The table below lists the density of states near the Fermi level and substitution energy of 8 phosphorus-doped crystals that contain carbon, all calculated with PBEsol in VASP 6.6.1.

```json
[
  {"crystal": "Si3Ge2C", "crystal structure": "I-4m2", "defect": "P-doped, cell of 30 atoms", "DOS within 0.4 eV of the Fermi level (states/eV per atom)": 0.2, "substitution energy (eV)": -2.160},
  {"crystal": "TaNbC2", "crystal structure": "Pmm2", "defect": "P-doped, cell of 32 atoms", "DOS within 0.4 eV of the Fermi level (states/eV per atom)": 0.7, "substitution energy (eV)": -0.452},
  {"crystal": "TaSiC2", "crystal structure": "P6_3mc", "defect": "P-doped, cell of 32 atoms", "DOS within 0.4 eV of the Fermi level (states/eV per atom)": 0.3, "substitution energy (eV)": -0.083},
  {"crystal": "SiGe2C", "crystal structure": "P3m1", "defect": "P-doped, cell of 36 atoms", "DOS within 0.4 eV of the Fermi level (states/eV per atom)": 0.2, "substitution energy (eV)": 0.147},
  {"crystal": "WMo3C4", "crystal structure": "P-6m2", "defect": "P-doped, cell of 24 atoms", "DOS within 0.4 eV of the Fermi level (states/eV per atom)": 0.2, "substitution energy (eV)": 0.366},
  {"crystal": "Ti2C", "crystal structure": "I4_1/amd", "defect": "P-doped, cell of 24 atoms", "DOS within 0.4 eV of the Fermi level (states/eV per atom)": 0.6, "substitution energy (eV)": 0.713},
  {"crystal": "TaNbCN", "crystal structure": "P3m1", "defect": "P-doped, cell of 32 atoms", "DOS within 0.4 eV of the Fermi level (states/eV per atom)": 0.4, "substitution energy (eV)": 2.595},
  {"crystal": "Zr2HfCN2", "crystal structure": "P3m1", "defect": "P-doped, cell of 24 atoms", "DOS within 0.4 eV of the Fermi level (states/eV per atom)": 0.3, "substitution energy (eV)": 3.134}
]
```

There is no obvious connection between the substitution energy and the density of states near the Fermi level across these crystals. The mean density of states near the Fermi level is 0.2 states/eV per atom over the 3 crystals that contain silicon and 0.4 states/eV per atom over the others. The defect energies are for neutral defects, with atoms exchanged with the pure elements.